The lattice parameter a and density reported here for 9 crystals of space group Pm-3m that contain carbon are calculated values. I obtained them with WC, as implemented in Quantum ESPRESSO, and list them in the table. The mean atomic mass is given for reference and comes from the chemical formula, not from any calculation.

```
crystal   a (Å)  mean atomic mass (u)  density (g/cm³)
Ti3AlC   4.1449                  36.5              4.3
TaNb3C4  4.4585                  63.5              9.5
Sc3PbC   4.5108                  70.8              6.4
Hf3TaC4  4.5702                  95.6             13.3
Ti3TaC4  4.3434                  46.6              7.6
Y3TlC    4.8676                  96.6              7.0
Zr3TaC4  4.6155                  62.8              8.5
Sc3TlC   4.5042                  70.3              6.4
Sc3SnC   4.4855                  53.1              4.9
```

The lattice parameter a and the mean atomic mass broadly go together in this table. A larger lattice parameter a usually comes with a higher mean atomic mass. An exception is Zr3TaC4: its lattice parameter a of 4.6155 Å is larger than that of Sc3PbC (4.5108 Å), but its mean atomic mass is lower, 62.8 u compared with 70.8 u.